## Gap between filled and empty levels and maximum atomic spin moment of point defects in crystals that contain selenium

Below you'll find the gap between filled and empty levels and maximum atomic spin moment of 7 point defects in crystals that contain selenium. Everything was calculated in VASP at the HSE03 level. The geometries come from an earlier relaxation with PBE.

\begin{tabular}{lrrrr}
\hline
crystal & crystal structure & defect & gap between filled and empty levels (eV) & max. spin moment of an atom (μB) \\
\hline
RuSe2 & Pnnm & 6.25\% I & 0.11 & 0.292 \\
GeSe & – & Sb-doped, sheet, cell of 32 atoms & 0.88 & 0.273 \\
ZnCdSe2 & Pmc2\_1 & Cd vacancy, cell of 31 atoms & 0.00 & 0.228 \\
LiPSe2 & Cc & As-doped, +2.4\% biaxial strain in the (100) plane, cell of 32 atoms & 0.42 & 0.228 \\
Ga4In2SeS5 & – & Cd-doped, sheet, cell of 36 atoms & 0.76 & 0.183 \\
Hf3Se2S4 & – & Br-doped, sheet, cell of 27 atoms & 0.00 & 0.118 \\
SnSe2 & – & 14.3\% Bi, sheet & 0.22 & 0.089 \\
\hline
\end{tabular}

If you try to line up maximum atomic spin moment against gap between filled and empty levels here, no pattern really shows up.